## Computed density and lattice parameter a for crystals with the Heusler structure

For 8 crystals with the Heusler structure, the density and lattice parameter a given here were obtained from PBE calculations carried out with GPAW 26.7.0.

| crystal | density (g/cm³) | a (Å) |
|---|---|---|
| BeGaPt2 | 14.30 | 6.0164 |
| ZrCu2Hg | 10.55 | 6.4133 |
| ScZn2Au | 9.33 | 6.4250 |
| ZnNi2Cu | 8.74 | 5.7206 |
| TiFe2Sn | 8.38 | 6.0413 |
| AlCo2Ru | 8.14 | 5.8551 |
| MgInAg2 | 7.65 | 6.7550 |
| MgInNi2 | 7.21 | 6.1817 |

The density ranges from 7.21 g/cm³ for MgInNi2 up to 14.30 g/cm³ for BeGaPt2. No evident connection between the density and the lattice parameter a emerges from these data.